## Maximum zone-centre phonon frequency without LO shift, formation energy and minimum optical phonon frequency across a set of crystals that contain indium

We have now calculated the maximum zone-centre phonon frequency without LO shift, formation energy and minimum optical phonon frequency for 8 crystals that contain indium, using PET-OMAD-S+D3(BJ) in UPET, and the results are collected in the table. We did not calculate the mean atomic mass. It is simply worked out from the formula.

| crystal | max. phonon at Γ, no LO shift (cm⁻¹) | formation energy (eV/atom) | mean atomic mass (u) | min. optical phonon at Γ (cm⁻¹) |
|---|---|---|---|---|
| In2AsP (R3m) | 316.3 | -0.1341 | 83.88 | 44.03 |
| Ga4In2AsP5 (Cm) | 383.3 | -0.2529 | 61.53 | 33.16 |
| Al3In2As4P (Imm2) | 409.8 | -0.2719 | 64.12 | 44.09 |
| Al5InP6 (P3m1) | 478.0 | -0.4386 | 36.30 | 43.69 |
| YSc2InN4 (I-4m2) | 531.8 | -1.5398 | 43.71 | 141.62 |
| Al2In4B2Sb3As5 (P1) | 570.5 | 0.0894 | 79.67 | 36.19 |
| YSc2InN4 (C2/m) | 611.4 | -1.5651 | 43.71 | 127.44 |
| InB5N6 (P-62m) | 1524.6 | -0.8003 | 21.08 | -177.74 |

Al2In4B2Sb3As5 comes out on top for formation energy with 0.0894 eV/atom, while YSc2InN4 (C2/m) sits at the bottom with -1.5651 eV/atom. On the whole, the mean atomic mass follows the formation energy upward, although some crystals may not fit the trend. The trend does not hold for InB5N6 compared with YSc2InN4 (C2/m). With -0.8003 eV/atom against -1.5651 eV/atom, InB5N6 has the higher formation energy, but its mean atomic mass of 21.08 u is lower than that of YSc2InN4 (C2/m), which is 43.71 u. In the table above, a negative frequency stands for an imaginary one. Any imaginary frequency means the structure is not stable in this form.